For 12 crystals that contain aluminium, the formation energy, minimum direct gap and mean nearest-neighbour distance listed here come from calculations with PBE, carried out in Quantum ESPRESSO 7.5.

```
crystal,structure,formation energy (eV/atom),minimum direct gap (eV),mean nearest-neighbour distance (Å)
Al3BiO6,R3,-2.3790,2.8,1.94
NbAl3O7,Cmmm,-2.2940,1.4,1.90
AlInO3,R3c,-2.1845,2.3,1.95
AlSbO4,P3_121,-1.8446,2.8,1.79
AlH3O3,P2_12_12_1,-1.7280,5.7,1.13
AlGaCu2O4,C2/m,-1.6607,1.4,1.90
Al3B3PN5,P3m1,-0.8064,1.1,1.71
Al2CdSe4,spinel,-0.7653,1.3,2.60
Al4AsP3,Amm2,-0.5936,1.5,2.40
AlGaIn2P4,Pmm2,-0.3646,1.1,2.44
AlIn3P4,Cm,-0.3284,0.9,2.48
AlGa2B2P5,R3m,-0.2212,0.7,2.15
```

The formation energy spans a range from -2.3790 eV/atom for Al3BiO6 up to -0.2212 eV/atom for AlGa2B2P5. As a rule, crystals with a higher formation energy here have a smaller minimum direct gap, though the pattern is not without exceptions. Not every crystal follows suit. Although AlH3O3 exceeds NbAl3O7 in formation energy, with -1.7280 eV/atom against -2.2940 eV/atom, its minimum direct gap of 5.7 eV is larger than that of NbAl3O7, which is 1.4 eV. Calculations like these do not establish that every crystal listed can be made, and some exist only as theoretical proposals.